Below are calculated elastic constant C33 and Poisson's ratio for 11 crystals of space group P-4m2. The values come from PET-MAD-S 1.6 calculations run in UPET 0.3.1. The column for mean atomic mass is derived from the formula alone.

| crystal | C33 (GPa) | Poisson's ratio | mean atomic mass (u) |
|---|---|---|---|
| TaSiC2 | 312 | 0.3185 | 58 |
| GaAlN2 | 291 | 0.2457 | 31 |
| Co2NCl | 243 | 0.3752 | 42 |
| Ca3Hf3Ge2C2 | 197 | 0.2305 | 82 |
| Al2PN | 158 | 0.2837 | 25 |
| Si3Ge | 133 | 0.2400 | 39 |
| GaAlSb2 | 74 | 0.2717 | 85 |
| In2SbAs | 68 | 0.2953 | 107 |
| SiGeSn6 | 65 | 0.2934 | 102 |
| Ba2CdSe2F2 | 60 | 0.2702 | 83 |
| MgCdSe2 | 59 | 0.3406 | 74 |

In this set, knowing the mean atomic mass gives no useful indication of the Poisson's ratio. In the table, Ca3Hf3Ge2C2 has the lowest Poisson's ratio, 0.2305, and Co2NCl the highest, 0.3752. Splitting the table into the 3 crystals that contain germanium and the rest gives mean Poisson's ratios of 0.2546 and 0.3001.